# Calculated mean nearest-neighbour distance and density: crystals of space group C2 that contain silicon

Calculated mean nearest-neighbour distance and density are given here for 12 crystals of space group C2 that contain silicon. The method is PET-OMat-S, and the program is UPET 0.3.1. The mean atomic mass is not a calculated result. It follows from the formula.

```
crystal         mean nearest-neighbour distance (Å)  density (g/cm³)  mean atomic mass (u)
SiGe3Sn6Pb2                                    2.72              5.8                   114
HfNiSi2Ge2                                     2.63              7.7                    73
Si6Ge7Sn                                       2.44              4.1                    57
Hf3TaSiGe                                      2.72             12.3                   136
ZrSi3O8                                        1.65              2.3                    25
SiSn2CO8                                       1.60              4.0                    34
ZrSiGe2O8                                      1.72              3.0                    33
TiMoSi2Ge2                                     2.56              6.5                    58
Sc2Ta2Al3GaSi4                                 2.67              6.0                    60
K4Na4SiGe3As8                                  2.78              3.1                    55
Si4Sn                                          2.42              3.3                    46
Ba4Si5Ge3                                      2.72              4.7                    76
```

In most pairs of crystals, the one with the higher mean atomic mass also has the larger mean nearest-neighbour distance. Compare HfNiSi2Ge2 with K4Na4SiGe3As8. The mean atomic mass of HfNiSi2Ge2 is higher: 73 u against 55 u. The mean nearest-neighbour distance of HfNiSi2Ge2 is smaller: 2.63 Å against 2.78 Å. Of the crystals in the table, K4Na4SiGe3As8 has the largest mean nearest-neighbour distance, at 2.78 Å. The smallest mean nearest-neighbour distance belongs to SiSn2CO8, at 1.60 Å. Whether these crystals can all be made is not shown by such calculations. Some are purely hypothetical.